# Point defects in crystals that contain oxygen: maximum atomic spin moment and maximum gap near the Fermi level

The table lists the maximum atomic spin moment and maximum gap near the Fermi level of 8 point defects in crystals that contain oxygen. All values were calculated with WC in GPAW. Structure relaxation was done separately, with r2SCAN.

| crystal | crystal structure | defect | max. spin moment of an atom (μB) | max. gap near the Fermi level (eV) |
|---|---|---|---|---|
| MgMoO4 | P2/c | 12.5% P | 0.629 | 0.959 |
| Ta2O5 | Pmmn | 25% Al | 0.616 | 1.002 |
| Sn2SO3 | R-3m | Sn vacancy (6-fold site), cell of 23 atoms | 0.504 | 1.695 |
| Al2O3 | R-3c | Te-doped, cell of 40 atoms | 0.368 | 1.951 |
| Li2SiO3 | Cmc2_1 | B-doped, cell of 36 atoms | 0.273 | 4.774 |
| Li2Ti6O13 | C2/m | 7.69% N | 0.260 | 1.905 |
| LuScTa2O8 | P2 | Ta vacancy (site 1 of 2), cell of 23 atoms | 0.153 | 2.599 |
| AlBO3 | R-3c | Zn-doped, cell of 40 atoms | 0.124 | 5.330 |

The maximum atomic spin moment and the maximum gap near the Fermi level tend to move in opposite directions. There may be exceptions. An exception is Te-doped Al2O3. Its maximum atomic spin moment of 0.368 μB is larger than the 0.260 μB of Li2Ti6O13 with 7.69% N. Its maximum gap near the Fermi level of 1.951 eV is larger than the 1.905 eV of Li2Ti6O13 with 7.69% N.